## Calculated maximum atomic spin moments for crystals that contain cadmium

The table below lists the maximum atomic spin moments of 10 crystals that contain cadmium, as calculated with LDA in GPAW. Before the present calculations, all structures were relaxed with PBEsol. Of the quantities listed, only the mean atomic mass is obtained from the formula rather than from the calculations.

| crystal | structure | mean atomic mass (u) | max. spin moment of an atom (μB) |
|---|---|---|---|
| MnCdS2 | Cm | 58 | 3.9 |
| CrCdSi | C2 | 64 | 0.0 |
| MnCdSe2 | Cm | 81 | 4.0 |
| CdCoSe2 | Cm | 82 | 1.7 |
| MnInCdCu | P4mm | 86 | 3.0 |
| MnCdTeSe | R3m | 93 | 4.1 |
| CaTiCd4Sb4 | P2/m | 102 | 1.0 |
| MnCdTe2 | Cm | 106 | 4.0 |
| MnCdFePb | P4mm | 108 | 3.3 |
| CeCdPd | P-62m | 120 | 0.5 |

Sorting the crystals by mean atomic mass gives no recognizable order in the maximum atomic spin moment. The maximum atomic spin moment ranges from 0.0 μB for CrCdSi to 4.1 μB for MnCdTeSe.